The table holds calculated band gap and effective hole mass. It covers 10 crystals that contain boron. The calculations used r2SCAN in GPAW 26.7.0. The atomic positions and cells were relaxed with PBE before this step. The mean atomic mass is not a calculated result. It follows from the formula.

| crystal | structure | band gap (eV) | mean atomic mass (u) | hole mass (mₑ) |
|---|---|---|---|---|
| LiSiBO4 | I-4 | 7.196 | 15.69 | 2.29 |
| B2PN | R3m | 0.505 | 16.65 | 0.29 |
| B2PN | P3m1 | 0.639 | 16.65 | 0.31 |
| ScBN2 | P3m1 | 2.421 | 20.95 | 1.17 |
| Al2GaB3P3N3 | P31m | 1.331 | 24.25 | 0.38 |
| InB3N4 | P-43m | 3.865 | 25.41 | 0.90 |
| BaB2C6 | Amm2 | 0.411 | 25.67 | 0.28 |
| AlGa2B3P3N3 | P31m | 1.026 | 27.82 | 0.39 |
| YScBN3 | P3m1 | 0.529 | 31.12 | 0.41 |
| LiPbBO4 | I-4 | 1.662 | 41.28 | 2.63 |

In most cases a larger effective hole mass goes with a larger band gap. This is a tendency, not a law. An exception: YScBN3 has a larger effective hole mass than Al2GaB3P3N3 (0.41 mₑ against 0.38 mₑ). Its band gap is smaller all the same (0.529 eV against 1.331 eV). The largest effective hole mass belongs to LiPbBO4, at 2.63 mₑ. The smallest effective hole mass belongs to BaB2C6, at 0.28 mₑ.